### Computed maximum atomic spin moment and formation energy across crystals of space group C2/m

The table below lists maximum atomic spin moment and formation energy for 11 crystals of space group C2/m, all calculated at the PBE+U level with VASP.

```
crystal      max. spin moment of an atom (μB)  formation energy (eV/atom)
Ca2Eu2Ni3B5                               6.7                       0.137
Cs4K2Co2O5                                2.5                      -1.394
NaFeSe2O8                                 4.3                      -1.428
RbFe4O5F                                  4.2                      -1.496
V3Cu4SbO8                                 1.9                      -1.650
Rb2KMnO3                                  3.8                      -1.655
NaLiVO3                                   1.0                      -2.323
Ca2Mn3O8                                  3.1                      -2.429
Na2V2NiF14                                1.8                      -2.670
Hf2NiAgF11                                1.9                      -3.427
Sr2Mg2NiF10                               1.8                      -3.660
```

Looking across the table, maximum atomic spin moment and formation energy tend to rise together, although the trend is not strict. For Hf2NiAgF11 and NaLiVO3, things go the other way: Hf2NiAgF11 leads in maximum atomic spin moment with 1.9 μB against 1.0 μB, but its formation energy is lower, at -3.427 eV/atom compared with -2.323 eV/atom. In the comparison of Ca2Mn3O8 with V3Cu4SbO8, we found a further exception. Here Ca2Mn3O8 has the larger maximum atomic spin moment (3.1 μB versus 1.9 μB for V3Cu4SbO8), and still its formation energy is lower (-2.429 eV/atom versus -1.650 eV/atom). For the rest of the table the mean maximum atomic spin moment is 3.5 μB, whereas the 3 crystals that contain vanadium average 1.6 μB.